### A survey of effective electron mass and effective hole mass in crystals that contain germanium

The table summarizes PBE results from FLEUR MaX-R8.1 for the effective electron mass and effective hole mass of 7 crystals that contain germanium. The geometries were taken from an earlier relaxation carried out with PBEsol. The mean atomic mass in the table requires no calculation, since it follows from the formula.

```
crystal    structure  electron mass (mₑ)  hole mass (mₑ)  mean atomic mass (u)
MgGeO3           R-3               0.340             2.1                 28.99
Si2GeSnO8       Pmmm               0.300             1.4                 31.29
SiGeSn2O8       P2/m               0.234             1.3                 38.84
SiGe           P-3m1               0.216             0.2                 50.36
GeTe             R3m               0.105             0.1                100.11
GePbC2         P-4m2               0.063             0.1                 75.96
SiGe            R-3m               0.271             0.1                 50.36
```

The effective electron mass and the mean atomic mass tend to run counter to each other, with a larger effective electron mass generally accompanied by a lower mean atomic mass. Still, there are departures from the trend, such as GeTe and GePbC2. Here GeTe has the larger effective electron mass, at 0.105 mₑ against 0.063 mₑ, while its mean atomic mass is higher, at 100.11 u against 75.96 u. Of the crystals in the table, 3 contain oxygen. Their mean effective electron mass is 0.291 mₑ, against 0.164 mₑ for the others.